For this sheet I ran PBE calculations in CP2K on 7 crystals that contain tungsten. The table gives the resulting density of states near the Fermi level, maximum atomic spin moment and degree of spin polarisation near the Fermi level. I did not relax the structures again, as this had been done beforehand with PBE+D3(BJ). The column of mean atomic mass needs no calculation, since the formula determines it.

```json
[
  {"crystal": "VWS4", "structure": "R3m", "DOS within 0.2 eV of the Fermi level (states/eV per atom)": 0.292, "mean atomic mass (u)": 61, "max. spin moment of an atom (μB)": 0.898, "degree of spin polarisation (%)": 44.65},
  {"crystal": "VWTeS3", "structure": "P3m1", "DOS within 0.2 eV of the Fermi level (states/eV per atom)": 0.392, "mean atomic mass (u)": 76, "max. spin moment of an atom (μB)": 0.882, "degree of spin polarisation (%)": 51.80},
  {"crystal": "VWTe2S2", "structure": "P-6m2", "DOS within 0.2 eV of the Fermi level (states/eV per atom)": 0.347, "mean atomic mass (u)": 92, "max. spin moment of an atom (μB)": 0.877, "degree of spin polarisation (%)": 35.66},
  {"crystal": "RuWO4", "structure": "P-6m2", "DOS within 0.2 eV of the Fermi level (states/eV per atom)": 0.609, "mean atomic mass (u)": 58, "max. spin moment of an atom (μB)": 0.595, "degree of spin polarisation (%)": 30.81},
  {"crystal": "ReWTeSe3", "structure": "P3m1", "DOS within 0.2 eV of the Fermi level (states/eV per atom)": 0.479, "mean atomic mass (u)": 122, "max. spin moment of an atom (μB)": 0.513, "degree of spin polarisation (%)": 28.74},
  {"crystal": "TiWTeS3", "structure": "P3m1", "DOS within 0.2 eV of the Fermi level (states/eV per atom)": 0.574, "mean atomic mass (u)": 76, "max. spin moment of an atom (μB)": 0.464, "degree of spin polarisation (%)": 45.84},
  {"crystal": "TiWTe2S2", "structure": "P-6m2", "DOS within 0.2 eV of the Fermi level (states/eV per atom)": 0.567, "mean atomic mass (u)": 92, "max. spin moment of an atom (μB)": 0.228, "degree of spin polarisation (%)": 30.19}
]
```

I find the largest maximum atomic spin moment for VWS4 (0.898 μB) and the smallest for TiWTe2S2 (0.228 μB). In most cases, the crystal with the higher density of states near the Fermi level has the smaller maximum atomic spin moment. The tendency does not hold for RuWO4 and TiWTe2S2: although the density of states near the Fermi level of RuWO4 (0.609 states/eV per atom) is higher than that of TiWTe2S2 (0.567 states/eV per atom), the maximum atomic spin moment of RuWO4 (0.595 μB) is larger than that of TiWTe2S2 (0.228 μB). Of the crystals in the table, 3 contain vanadium. Their mean maximum atomic spin moment is 0.886 μB, against 0.450 μB for the remaining ones.